# Crystals of space group C2, mean nearest-neighbour distance, band gap and density

For 6 crystals of space group C2, the table gives the mean nearest-neighbour distance, band gap and density as calculated with r2SCAN in the unnamed code.

| crystal | mean nearest-neighbour distance (Å) | band gap (eV) | density (g/cm³) |
|---|---|---|---|
| SiC3O8 | 1.39 | 7.52 | 3.1 |
| GeC3O8 | 1.40 | 5.17 | 3.7 |
| SnC3O8 | 1.42 | 3.67 | 4.2 |
| Ge3SnS8 | 2.24 | 2.65 | 3.2 |
| TiZnCu2Se2S2 | 2.32 | 0.73 | 4.7 |
| AlGa2Ag3Se6 | 2.48 | 0.64 | 5.4 |

In most cases, a crystal whose density is higher has a smaller band gap. An exception: GeC3O8, with a higher density than Ge3SnS8 (3.7 g/cm³ against 3.2 g/cm³), has a band gap of 5.17 eV, which is larger than the 2.65 eV of Ge3SnS8. The values SiC3O8 3.1 g/cm³, GeC3O8 3.7 g/cm³, SnC3O8 4.2 g/cm³ show the density rising at every step down the group. In the table, AlGa2Ag3Se6 has the highest density, at 5.4 g/cm³, and SiC3O8 has the lowest density, at 3.1 g/cm³. Averaged over the 3 crystals that contain oxygen, the density is 3.7 g/cm³. Averaged over the others, it is 4.4 g/cm³.